# Computed volume per atom, elastic constant C11 and bulk modulus of crystals of two elements

The table contains 14 crystals of two elements together with their volume per atom, elastic constant C11 and bulk modulus, which were calculated with LDA in SIESTA.

```
crystal	structure	volume per atom (Å³)	C11 (GPa)	bulk modulus (GPa)
TaS2	R3m	18.0	218	66.38
AlNi	CsCl type	11.4	244	185.96
PtTe2	Pa-3	24.0	152	110.36
NbIr	P4/mmm	15.3	501	308.79
NbC	zinc blende	13.7	305	229.73
SiSn	P6_3mc	26.6	123	64.05
AlMo3	Pm-3n	14.7	475	247.87
RuS2	Pa-3	14.4	464	204.38
Si7Ge	P-43m	20.2	151	90.04
BAs	P-6m2	17.7	343	62.10
Si3N4	P6_3/m	10.3	417	246.24
SnS2	P6_3mc	21.8	139	44.42
In2Au	antifluorite	22.5	113	86.69
AgAu3	Cu3Au type	16.6	192	172.03
```

Crystals with a higher bulk modulus tended to have a higher elastic constant C11 as well. This did not hold for PtTe2 and BAs. The bulk modulus of PtTe2 was higher, 110.36 GPa against 62.10 GPa, yet its elastic constant C11 was lower, 152 GPa against 343 GPa. NbIr had the highest bulk modulus of all the crystals, 308.79 GPa, whereas the bulk modulus of SnS2 was the lowest, 44.42 GPa.